Using Quantum ESPRESSO 7.5 with PBE, we calculated the maximum gap near the Fermi level, outward shift of the neighbours and maximum shift of a host atom of 8 point defects in crystals that contain selenium, and the results are collected in the table.

| crystal | crystal structure | defect | max. gap near the Fermi level (eV) | mean outward shift of neighbours (Å) | max. shift of a host atom (Å) |
|---|---|---|---|---|---|
| Li8SeS3 | Pm-3m | S vacancy, cell of 47 atoms | 1.80 | 0.02 | 0.0 |
| GeSe2 | I-42d | Ge-on-Se antisite, cell of 24 atoms | 1.06 | −0.23 | 0.7 |
| Cd3SeS2 | P3m1 | S vacancy (site 2 of 2), cell of 23 atoms | 1.00 | −0.12 | 0.7 |
| Mg2Cd2SeS3 | Cmmm | Se vacancy, −1% biaxial strain in the (010) plane, cell of 31 atoms | 0.95 | −0.28 | 1.3 |
| Cd4Te2SeS | P3m1 | Se vacancy, cell of 31 atoms | 0.66 | −0.06 | 1.0 |
| CuBiSeO | P4/nmm | Cu vacancy, cell of 31 atoms | 0.42 | −0.02 | 0.1 |
| Cd2TeSe | R3m | Te vacancy (site 2 of 2), cell of 31 atoms | 0.29 | −0.12 | 1.2 |
| Pd2TeSe3 | P2_1 | Pd vacancy (next to 4 Se), cell of 23 atoms | 0.25 | −0.05 | 0.4 |

Across the table, outward shift of the neighbours mostly falls as maximum shift of a host atom increases, so a larger maximum shift of a host atom tends to mean a smaller outward shift of the neighbours. The Se vacancy in Cd4Te2SeS and the Ge-on-Se antisite in GeSe2 run against this tendency: the Se vacancy in Cd4Te2SeS has the larger maximum shift of a host atom of the two (1.0 Å against 0.7 Å), yet its outward shift of the neighbours is larger (−0.06 Å against −0.23 Å). Among all entries, the S vacancy in Li8SeS3 shows the largest outward shift of the neighbours (0.02 Å) and the Se vacancy in Mg2Cd2SeS3 the smallest (−0.28 Å).